## Calculated ionisation energy and minimum direct gap for films with (100) faces

The table below lists the ionisation energy and minimum direct gap of 9 films with (100) faces, all calculated with revPBE in SIESTA. For the structures, we used geometries relaxed with PBE.

| crystal | crystal structure | film | ionisation energy (eV) | minimum direct gap (eV) |
|---|---|---|---|---|
| TaVO5(100) | Pmn2_1 | 3.8 Å | 6.6 | 2.2 |
| Al2GaAs3(100) | I-4m2 | 4.1 Å | 5.3 | 2.0 |
| Al4GaAs2P3(100) | Imm2 | 5.9 Å | 5.3 | 0.6 |
| Zn2CdSeS2(100) | Imm2 | 8.0 Å | 5.7 | 2.2 |
| NbAlO4(100) | C2/m | 5.8 Å | 7.3 | 3.8 |
| ZrO2(100) | Pca2_1 | 8.0 Å | 6.7 | 3.7 |
| SrZrTiPbO6(100) | I-4 | 8.6 Å | 5.5 | 2.5 |
| SiGeN2O(100) | P2_1 | 4.8 Å | 6.7 | 2.8 |
| TiWO5(100) | Pmn2_1 | 5.7 Å | 6.8 | 2.5 |

Crystals with a larger minimum direct gap mostly show a higher ionisation energy as well, with some exceptions. This does not hold for SrZrTiPbO6(100) and TaVO5(100). The minimum direct gap of SrZrTiPbO6(100) is larger (2.5 eV against 2.2 eV), but its ionisation energy of 5.5 eV is lower than the 6.6 eV of TaVO5(100). Of the crystals in the table, 6 contain oxygen. Their mean ionisation energy is 6.6 eV, while that of the others is 5.4 eV.